### Calculated net spin moment per atom and mean nearest-neighbour distance for crystals of three elements

We calculated net spin moment per atom and mean nearest-neighbour distance for 6 crystals of three elements. The method was LDA, and the program was VASP. The formula of each crystal fixes its mean atomic mass. The calculations play no part in it.

| crystal | structure | net moment per atom (μB) | mean nearest-neighbour distance (Å) | mean atomic mass (u) |
|---|---|---|---|---|
| FeHO2 | Cmcm | 0.25 | 1.545 | 22 |
| FePd3Pt4 | P-4m2 | 0.55 | 2.684 | 144 |
| Co2SiO4 | I-42m | 0.86 | 1.715 | 30 |
| MnCrGa2 | Heusler | 1.02 | 2.522 | 62 |
| Li2MnO3 | C2/m | 0.00 | 1.914 | 19 |
| CoNi2Pd3 | C2/m | 0.70 | 2.554 | 83 |

The largest mean nearest-neighbour distance belongs to FePd3Pt4. The smallest belongs to FeHO2. The mean atomic mass and the mean nearest-neighbour distance tend to rise together. FeHO2 and Li2MnO3 go against the tendency. The mean atomic mass is higher for FeHO2, at 22 u against 19 u. Its mean nearest-neighbour distance is still smaller, at 1.545 Å against 1.914 Å.